A table of density of states near the Fermi level, longitudinal speed of sound, Debye temperature and elastic constant C33 for crystals of space group P4/mmm

The values in the table below are the density of states near the Fermi level, longitudinal speed of sound, Debye temperature and elastic constant C33 of 7 crystals of space group P4/mmm, calculated with PBEsol using VASP.

```
crystal     DOS within 0.2 eV of the Fermi level (states/eV per atom)  longitudinal speed of sound (km/s)  elastic Debye temperature (K)  C33 (GPa)
NbCo2Ir                                                           0.8                                 6.2                            495     431.96
TiNbAl2Ru4                                                        0.6                                 6.6                            488     387.75
Al5RhMo2                                                          0.7                                 6.4                            453     242.10
PtWMo2                                                            0.8                                 5.5                            389     392.46
NaInO                                                             0.2                                 4.5                            351     234.10
MgZr2As3Cl                                                        0.3                                 5.3                            350     194.15
Ti2NiW                                                            0.9                                 5.2                            343     275.64
```

No crystal in the table has a density of states near the Fermi level above that of Ti2NiW, which is 0.9 states/eV per atom, or below that of NaInO, which is 0.2 states/eV per atom. The density of states near the Fermi level follows the elastic constant C33 fairly well, in the sense that crystals whose elastic constant C33 is higher mostly have a higher density of states near the Fermi level too. An example that does not follow the pattern is NbCo2Ir, whose elastic constant C33 of 431.96 GPa exceeds the 275.64 GPa of Ti2NiW, while the density of states near the Fermi level of NbCo2Ir (0.8 states/eV per atom) is lower than that of Ti2NiW (0.9 states/eV per atom).